The table lists the Debye temperature and elastic constant C11 of 10 crystals that contain phosphorus, calculated with MACE-MPA-0+D3(BJ) in MACE. The column of mean atomic mass is derived from the formula rather than calculated.

```
crystal	mean atomic mass (u)	elastic Debye temperature (K)	C11 (GPa)
Zn2PI (P3m1)	72	162.90	85.74
GaP (wurtzite)	50	382.54	136.13
AlGaPN (P3m1)	35	437.59	141.26
InP (wurtzite)	73	275.57	109.05
In4PN3 (P-43m)	67	309.64	142.59
NaSrIn3P4 (P-43m)	64	185.07	69.64
GaIn3As2P2 (P-4m2)	78	256.95	106.29
AlP (zinc blende)	29	523.59	135.37
Be2SiGeP4 (I-4)	30	548.58	144.15
SrCaPCl (P4/mmm)	49	349.23	76.51
```

No crystal in the table exceeds the Debye temperature of Be2SiGeP4 (548.58 K), and none falls below that of Zn2PI (162.90 K). The Debye temperature and the mean atomic mass tend to move in opposite directions across the table. The tendency does not hold for InP and NaSrIn3P4: the Debye temperature of InP is higher (275.57 K against 185.07 K), but its mean atomic mass, 73 u, is higher than that of NaSrIn3P4, 64 u. Among the crystals, 4 contain indium. Their mean Debye temperature is 256.81 K, that of the others 400.74 K.